For 12 crystals that contain cobalt, we calculated the density, formation energy and mean nearest-neighbour distance with PBE in VASP, and the results are collected in the table below.

| crystal | structure | density (g/cm³) | formation energy (eV/atom) | mean nearest-neighbour distance (Å) |
|---|---|---|---|---|
| Co3Pd3Sn2 | R-3m | 10.08 | −0.096 | 2.60 |
| CoNiMo2 | Pmmm | 9.83 | 0.008 | 2.62 |
| CoPtSeS | P-6m2 | 9.48 | −0.033 | 2.50 |
| Co7Ru | Amm2 | 9.48 | 0.065 | 2.46 |
| MnCoNiGe | F-43m | 8.41 | −0.206 | 2.51 |
| Al2CoRu | P4mm | 7.02 | −0.616 | 2.53 |
| CoNiIrSi6 | Imm2 | 6.35 | −0.461 | 2.34 |
| Al3CoNiAg | P3m1 | 6.32 | −0.348 | 2.49 |
| TiVCo2Si2 | P2_1/m | 6.03 | −0.707 | 2.36 |
| Al3Co | Cu3Au type | 4.25 | −0.216 | 2.68 |
| Li2FeCoP2 | P-4m2 | 4.02 | −0.712 | 2.34 |
| Al5Co | P2/m | 3.65 | −0.138 | 2.61 |

There is a clear tendency for the density to be higher in crystals whose formation energy is higher. For Al5Co and Al2CoRu, the trend does not hold: the formation energy is −0.138 eV/atom for Al5Co and −0.616 eV/atom for Al2CoRu, whereas the density is 3.65 g/cm³ and 7.02 g/cm³, respectively, so the density of Al5Co is lower. Co7Ru shows the highest formation energy in the set, 0.065 eV/atom, and Li2FeCoP2 the lowest, −0.712 eV/atom.